## Computed values of electron affinity and minimum direct gap for films with (11-20) faces that contain phosphorus

The following table contains calculated electron affinity and minimum direct gap for 10 films with (11-20) faces that contain phosphorus. The calculations used PBE+D3(BJ) as implemented in CP2K 2026.2. Before these calculations, the structures had been relaxed with PBEsol.

| crystal | crystal structure | film | electron affinity (eV) | minimum direct gap (eV) |
|---|---|---|---|---|
| Al2PN(11-20) | R3m | 3.4 Å | 3.3 | 2.85 |
| In2SbP(11-20) | R3m | 4.4 Å | 3.6 | 1.66 |
| Ga2InAs2P(11-20) | P3m1 | 8.1 Å | 3.9 | 1.31 |
| GaInSbP(11-20) | R3m | 4.2 Å | 3.7 | 1.62 |
| Al4SbAsP2(11-20) | R3m | 10.0 Å | 4.6 | 0.78 |
| Al3AsP2(11-20) | P3m1 | 9.8 Å | 4.6 | 1.04 |
| Al3P2N(11-20) | P3m1 | 3.6 Å | 4.1 | 1.80 |
| In2PN(11-20) | P3m1 | 7.6 Å | 4.6 | 0.71 |
| ZnSiP2(11-20) | P3m1 | 7.5 Å | 4.7 | 0.97 |
| Al4InP5(11-20) | R3m | 5.9 Å | 5.2 | 0.49 |

Al2PN(11-20) has the largest minimum direct gap in the table, 2.85 eV. The smallest value, 0.49 eV, belongs to Al4InP5(11-20). In general, the electron affinity is smaller where the minimum direct gap is larger.

Al3P2N(11-20) departs from this tendency: its minimum direct gap is larger than that of GaInSbP(11-20) (1.80 eV against 1.62 eV), yet its electron affinity is larger (4.1 eV against 3.7 eV). In addition, ZnSiP2(11-20) has a larger minimum direct gap than In2PN(11-20) (0.97 eV and 0.71 eV, respectively) but a larger electron affinity (4.7 eV and 4.6 eV, respectively), which constitutes a further exception. The 3 crystals in the table that contain nitrogen differ in mean minimum direct gap from the others: 1.79 eV compared with 1.12 eV.